Table of lattice parameter c, band gap and formation energy: crystals of space group Imm2

The lattice parameter c, band gap and formation energy below were calculated for 8 crystals of space group Imm2 with PBE+D3(BJ), using Quantum ESPRESSO.

```json
[
  {"crystal": "AlB3As4", "c (Å)": 6.2656, "band gap (eV)": 0.00, "formation energy (eV/atom)": 0.567},
  {"crystal": "AgSe2N", "c (Å)": 5.3489, "band gap (eV)": 0.00, "formation energy (eV/atom)": 0.555},
  {"crystal": "AgS2N", "c (Å)": 5.2222, "band gap (eV)": 0.00, "formation energy (eV/atom)": 0.435},
  {"crystal": "AlB3P4", "c (Å)": 5.9751, "band gap (eV)": 0.00, "formation energy (eV/atom)": 0.244},
  {"crystal": "LiS2ClO2", "c (Å)": 5.5905, "band gap (eV)": 1.94, "formation energy (eV/atom)": 0.142},
  {"crystal": "B3SbN4", "c (Å)": 6.1621, "band gap (eV)": 0.00, "formation energy (eV/atom)": -0.036},
  {"crystal": "Ga4PN3", "c (Å)": 6.1234, "band gap (eV)": 0.30, "formation energy (eV/atom)": -0.063},
  {"crystal": "In2Se3", "c (Å)": 5.7296, "band gap (eV)": 0.18, "formation energy (eV/atom)": -0.483}
]
```

The lattice parameter c is largest for AlB3As4, at 6.2656 Å, and smallest for AgS2N, at 5.2222 Å. Here formation energy says little about lattice parameter c.